The following table holds the substitution energy, maximum atomic spin moment and maximum gap near the Fermi level of 11 nitrogen-doped crystals. All values come from calculations with PBEsol in Quantum ESPRESSO 7.5.

```
crystal,crystal structure,defect,substitution energy (eV),max. spin moment of an atom (μB),max. gap near the Fermi level (eV)
GeO2,P4_12_12,"N-doped, cell of 24 atoms",4.651,0.605,1.84
SiO2,P1,"N-doped, cell of 24 atoms",5.263,0.519,3.83
ZrHfO4,Pc,"N-doped, cell of 24 atoms",5.480,0.564,2.58
Ta2O5,Pbam,"N-doped, cell of 28 atoms",4.869,0.562,1.51
ZnCdSiO4,I2_12_12_1,"N-doped, cell of 28 atoms",4.578,0.522,0.89
SiBi12O20,I23,"N-doped, cell of 33 atoms",4.654,0.472,1.99
Al4CO4,Cmc2_1,"N-doped, cell of 36 atoms",4.995,0.425,2.76
TiO2,C2,"N-doped, cell of 24 atoms",5.431,0.559,2.19
ScZnGaO4,R3m,"N-doped, cell of 28 atoms",5.438,0.473,1.92
MgZnCdO3,P3m1,"N-doped, cell of 24 atoms",4.339,0.386,0.55
Nb4Ag2O11,R3c,"N-doped, cell of 34 atoms",4.702,0.271,1.84
```

The substitution energy is highest for N-doped ZrHfO4, at 5.480 eV, and lowest for N-doped MgZnCdO3, at 4.339 eV. The substitution energy and the maximum gap near the Fermi level tend to move together: where the substitution energy is higher, the maximum gap near the Fermi level is usually larger too.

N-doped ScZnGaO4 departs from this tendency. Its substitution energy is higher than that of N-doped Al4CO4 (5.438 eV against 4.995 eV), but its maximum gap near the Fermi level is smaller (1.92 eV against 2.76 eV). N-doped ZrHfO4 and N-doped SiO2 also depart from the tendency. N-doped ZrHfO4 has the higher substitution energy of the two, at 5.480 eV against 5.263 eV, yet its maximum gap near the Fermi level of 2.58 eV is smaller than the 3.83 eV of N-doped SiO2. The defects are neutral, and their energies refer to atoms exchanged with the pure elements.